## Computed band gap, lattice parameter b and lattice parameter a of crystals of space group Pmc2_1 that contain phosphorus

For 11 crystals of space group Pmc2_1 that contain phosphorus, the band gap, lattice parameter b and lattice parameter a were calculated with r2SCAN in VASP. The results are given below. The mean atomic mass is not a calculated result but follows directly from the formula.

| crystal | band gap (eV) | mean atomic mass (u) | b (Å) | a (Å) |
|---|---|---|---|---|
| B2PN | 1.221 | 16.65 | 5.03 | 2.8853 |
| Al2PN | 1.002 | 24.74 | 6.04 | 3.4668 |
| GaBPN | 0.766 | 31.38 | 5.68 | 3.2313 |
| AlGaPN | 0.577 | 35.42 | 6.05 | 3.5145 |
| GaAlP2 | 1.722 | 39.66 | 6.67 | 3.8555 |
| InBPN | 0.000 | 42.65 | 6.23 | 3.3991 |
| Ga2PN | 0.551 | 46.11 | 6.09 | 3.5151 |
| ScNbP2 | 0.000 | 49.95 | 4.86 | 4.2399 |
| CuAgP2Se2 | 0.000 | 65.22 | 5.75 | 3.6903 |
| In2PN | 0.000 | 68.66 | 6.67 | 3.8470 |
| GaInSbP | 0.637 | 84.32 | 7.35 | 4.2525 |

Of the crystals in the table, GaInSbP has the largest lattice parameter a, at 4.2525 Å, and B2PN has the smallest lattice parameter a, at 2.8853 Å. In general, a higher mean atomic mass goes with a larger lattice parameter a in this table. InBPN is an exception to this: its mean atomic mass is higher than that of AlGaPN (42.65 u against 35.42 u), yet its lattice parameter a is smaller (3.3991 Å against 3.5145 Å). The 3 crystals that contain boron have a mean lattice parameter a of 3.1719 Å, against 3.7977 Å for the others.